The band gaps of 11 crystals that contain tin were determined by optB86b-vdW calculations in VASP and are presented below. The geometries used here were obtained from an earlier relaxation with PBEsol. The mean atomic mass is not a computed quantity but follows directly from the chemical formula.

| crystal | structure | mean atomic mass (u) | band gap (eV) |
|---|---|---|---|
| Ni6Cu2PdSn3 | P-3m1 | 78 | 0.00 |
| TlIr2Sn2 | P-3m1 | 165 | 0.00 |
| SnSiO4 | P2_1 | 35 | 3.11 |
| SnGeSiC | R3m | 58 | 0.00 |
| Ba2GeSnF12 | C2/m | 43 | 5.36 |
| FeSn | P6/mmm | 87 | 0.00 |
| Ge2SnO6 | C222 | 40 | 2.59 |
| CdSnP2 | I-42d | 73 | 0.38 |
| SrCaSn2O6 | Fm-3m | 46 | 1.66 |
| BeSnP2 | I-42d | 47 | 0.87 |
| Ni3Au3Sn2 | P-6m2 | 126 | 0.00 |

Separating the 3 crystals that contain germanium from the rest gives mean band gap values of 2.65 eV and 0.75 eV, respectively. The data indicate an inverse tendency: where the band gap is larger, the mean atomic mass is mostly lower. This tendency is not without exceptions. Although Ba2GeSnF12 has the larger band gap (5.36 eV against 3.11 eV for SnSiO4), its mean atomic mass of 43 u is higher than that of SnSiO4, 35 u.